# Computed formation energy, volume per atom and density of states near the Fermi level of crystals that contain nitrogen

Using VASP 6.6.1 with PBEsol, we computed the formation energy, volume per atom and density of states near the Fermi level of 14 crystals that contain nitrogen. The results are listed in the table.

```
crystal	structure	formation energy (eV/atom)	volume per atom (Å³)	DOS within 0.2 eV of the Fermi level (states/eV per atom)
Hf2TaN3	P-6m2	-1.4887	11.26	0.566
Zr2N	rutile	-1.4051	15.75	0.512
Ti4VN5	Immm	-1.8018	9.13	0.502
AlSn3N	Pm-3m	0.4379	20.78	0.488
ZrNb3N4	R-3m	-1.4024	10.79	0.445
Ti4NbN5	C2/m	-1.8111	9.55	0.413
TaRuN2	P3m1	-0.3848	12.23	0.368
AlGaSbN	Pmc2_1	-0.2707	18.20	0.227
Ga4InSb3N2	R3m	0.1383	22.07	0.219
HfNb2WN4	Pmm2	-1.2297	10.50	0.206
Al3BAs2N2	Pmm2	-0.3860	13.63	0.200
LaLuN2	P4/mmm	-1.5185	15.76	0.121
Ta2VN3	Amm2	-1.3203	9.96	0.113
InB3As2N2	P3m1	0.1202	12.27	0.066
```

Ga4InSb3N2 had the largest volume per atom of all the crystals, 22.07 Å³, whereas the volume per atom of Ti4VN5 was the smallest, 9.13 Å³. I found that a larger volume per atom usually went together with a higher formation energy.

An exception to this was LaLuN2: its volume per atom (15.76 Å³) was larger than that of HfNb2WN4 (10.50 Å³), but its formation energy (-1.5185 eV/atom) was lower than that of HfNb2WN4 (-1.2297 eV/atom). Another exception was Hf2TaN3 compared with Ta2VN3. With 11.26 Å³, Hf2TaN3 had the larger volume per atom (against 9.96 Å³ for Ta2VN3), yet we obtained a lower formation energy for Hf2TaN3, -1.4887 eV/atom against -1.3203 eV/atom. The 3 crystals that contain aluminium had a mean volume per atom of 17.54 Å³, while the mean for the remaining crystals was 12.66 Å³.